### Table of maximum gap near the Fermi level, maximum atomic spin moment, distance to the site's neighbours and change in volume per atom, point defects in crystals that contain zinc

Here are maximum gap near the Fermi level, maximum atomic spin moment, distance to the site's neighbours and change in volume per atom of 8 point defects in crystals that contain zinc. Every number comes from a PBE calculation in SIESTA.

```
crystal,crystal structure,defect,max. gap near the Fermi level (eV),max. spin moment of an atom (μB),mean distance to neighbours (Å),change in volume (%)
MnZn5Se6,Pmm2,"P-doped, cell of 24 atoms",0.314,4.3,2.35,-1.8
HfZnCu2S4,I-4,"Co-doped, cell of 32 atoms",0.380,1.8,2.28,-0.6
InGaZnO4,R3m,"N-doped, cell of 28 atoms",0.520,0.5,2.01,0.3
LiZn3SbO6,R-3c,"Pt-doped, cell of 44 atoms",0.868,0.7,2.48,1.8
MgZnO2,P3m1,4.17% N,1.202,0.6,2.01,0.2
Mg6ZnO7,R-3m,4.76% N,2.457,0.6,2.17,0.8
HfZn2O4,spinel,"Y-doped, cell of 28 atoms",2.592,0.1,2.14,1.7
ZnCdW2O8,P2,12.5% F,2.734,0.6,2.32,2.4
```

Of all entries, ZnCdW2O8 with 12.5% F has the largest change in volume per atom, at 2.4 %. P-doped MnZn5Se6 has the smallest, at -1.8 %. Change in volume per atom tends to follow maximum gap near the Fermi level: the entries with a larger maximum gap near the Fermi level mostly show a larger change in volume per atom. The tendency breaks for Mg6ZnO7 with 4.76% N and Pt-doped LiZn3SbO6. Although the maximum gap near the Fermi level of Mg6ZnO7 with 4.76% N (2.457 eV) is larger than that of Pt-doped LiZn3SbO6 (0.868 eV), the change in volume per atom of Mg6ZnO7 with 4.76% N (0.8 %) is smaller than that of Pt-doped LiZn3SbO6 (1.8 %).